# Comparing Fermi velocities across crystals of space group P3m1

We used Elk with AM05 to calculate the Fermi velocities of 11 crystals of space group P3m1. The table shows what came out. Before these calculations, the crystal structures had been relaxed with PBEsol. Only the mean atomic mass is not a calculated result here. It follows from the formula alone.

```
crystal,mean atomic mass (u),mean Fermi velocity (×10⁵ m/s)
NbVC,52,2.37
TaMoCN,76,3.32
TaNbC,95,3.46
HfSnSO,86,3.47
TiTaCN,64,4.35
HfTaCN,96,5.02
ZrTaCN,75,5.17
AlBSbAs,59,5.55
Si3C,24,5.65
NbWC,96,6.40
AlGaSbN,58,8.11
```

The highest Fermi velocity we found belongs to AlGaSbN, at 8.11 ×10⁵ m/s. The lowest belongs to NbVC, at 2.37 ×10⁵ m/s. Knowing the mean atomic mass of a crystal in this table does not tell us much about its Fermi velocity. If we only looked at the mean atomic mass, TaNbC and NbWC would seem alike (95 u and 96 u), but the Fermi velocity separates them clearly (3.46 ×10⁵ m/s against 6.40 ×10⁵ m/s). Along TiTaCN 4.35 ×10⁵ m/s, ZrTaCN 5.17 ×10⁵ m/s, HfTaCN 5.02 ×10⁵ m/s, where one element moves down its group of the periodic table, the Fermi velocity changes direction rather than rising or falling throughout.